### Table of transverse speed of sound and density: crystals that contain gallium

For 11 crystals that contain gallium, transverse speed of sound and density were calculated with PET-MAD-S 1.6, using UPET. The table gives the results. No calculation went into the mean atomic mass. It is taken from the formula.

| crystal | structure | transverse speed of sound (km/s) | density (g/cm³) | mean atomic mass (u) |
|---|---|---|---|---|
| GaIn3Sb2As2 | Fmm2 | 2.1 | 5.6 | 101 |
| GaInBSb3 | Imm2 | 2.3 | 5.8 | 93 |
| Ga2In2SbAs3 | Pm | 2.3 | 5.5 | 89 |
| Al2GaSb3 | P3m1 | 2.4 | 4.6 | 81 |
| GaIn2S3 | Immm | 2.3 | 5.2 | 66 |
| Mg4Ga2Ag2Se7S | Pm | 2.0 | 4.3 | 65 |
| Ga3In2AsN4 | P1 | 3.3 | 6.4 | 57 |
| GaB6Sb2As5 | R3m | 3.9 | 5.5 | 54 |
| Al2Ga3InP6 | Cm | 3.4 | 3.7 | 47 |
| GaBP2 | R3m | 4.6 | 3.8 | 36 |
| Al5Ga3P4N4 | P1 | 4.5 | 3.6 | 33 |

Sorting by transverse speed of sound brings out an inverse trend. A higher transverse speed of sound generally means a lower mean atomic mass. The tendency does not always hold. For GaInBSb3, the transverse speed of sound is higher than for Mg4Ga2Ag2Se7S (2.3 km/s against 2.0 km/s), and still its mean atomic mass is higher (93 u against 65 u). Averaged over the 3 crystals that contain phosphorus, the transverse speed of sound comes to 4.2 km/s. Over the others it comes to 2.6 km/s. 4.6 km/s for GaBP2 is the highest transverse speed of sound listed. The lowest is 2.0 km/s, for Mg4Ga2Ag2Se7S.